Calculated lattice parameter a and formation energy for crystals of space group P3m1 that contain nitrogen

The table lists the lattice parameter a and formation energy of 13 crystals of space group P3m1 that contain nitrogen. All values were calculated with r2SCAN+D3(BJ) in VASP 6.6.1.

```
crystal,a (Å),formation energy (eV/atom)
Ga2InAsN2,3.552,-0.186
MgSnN2,3.411,-0.486
Ga8P3N5,3.222,0.018
MgGeN2,3.202,-0.595
In2As3P4N3,3.111,0.448
ZnSiN2,3.033,-0.705
AlIn2B3N6,2.708,-0.060
In2B2PN3,2.703,0.261
Sc3B5N8,2.673,-0.542
InB2PN2,2.658,-0.496
AlGa2B3N6,2.631,-0.385
Ga2B2PN3,2.620,-0.149
ScB5N6,2.563,-0.870
```

The formation energy is highest for In2As3P4N3 and lowest for ScB5N6. The values are 0.448 eV/atom and -0.870 eV/atom. Knowing the lattice parameter a of a crystal here does not help predict its formation energy. In2B2PN3 and Sc3B5N8 are close in lattice parameter a, with 2.703 Å and 2.673 Å. Still, their values of formation energy are far apart, 0.261 eV/atom and -0.542 eV/atom. Of the crystals listed, 5 contain phosphorus. On average their formation energy is 0.016 eV/atom. The other crystals average -0.479 eV/atom. Not all of these crystals may be possible to make. Calculations of this kind do not show this. Some exist only on paper.